Below are elastic constant C13, Poisson's ratio and Debye temperature of 14 crystals of three elements. None of the values is measured. They were computed in SevenNet 0.13.0 with SevenNet-l3i5.

| crystal | C13 (GPa) | Poisson's ratio | elastic Debye temperature (K) |
|---|---|---|---|
| GaWN2 (P6_3/mmc) | 379 | 0.4373 | 356.73 |
| ZrIr3B2 (P6/mmm) | 253 | 0.3723 | 327.74 |
| Ni8Si7Ge (R3) | 155 | 0.4211 | 312.49 |
| Ti2CuRu (P4/mmm) | 148 | 0.3696 | 351.01 |
| Ni5GeAs (P4/mmm) | 147 | 0.3555 | 359.48 |
| Ti3GaN2 (P6_3/mmc) | 145 | 0.3033 | 607.85 |
| FeNiPt (P3m1) | 123 | 0.3709 | 293.95 |
| RuBiO3 (R3c) | 113 | 0.3691 | 296.48 |
| Ti6NO (P-31c) | 102 | 0.3060 | 513.88 |
| ZrZnP (P-62m) | 97 | 0.4052 | 266.75 |
| Si5SnC6 (P31m) | 82 | 0.2503 | 796.34 |
| FeCo12Ir (R-3) | 39 | 0.2588 | 416.47 |
| Ga2InAs3 (P6_3mc) | 32 | 0.2839 | 253.63 |
| GeSnS2 (P4/mmm) | 21 | 0.2981 | 286.38 |

The highest elastic constant C13 belongs to GaWN2, at 379 GPa. The lowest belongs to GeSnS2, at 21 GPa. Sorting by Poisson's ratio roughly sorts by elastic constant C13 too. The crystals with a higher Poisson's ratio mostly show a higher elastic constant C13. ZrZnP goes against this trend. Its Poisson's ratio is higher than that of Ni5GeAs, 0.4052 against 0.3555. Yet its elastic constant C13 is lower, 97 GPa against 147 GPa. Of the crystals listed, 3 contain nitrogen. On average, their elastic constant C13 is 209 GPa. For the others it is 110 GPa.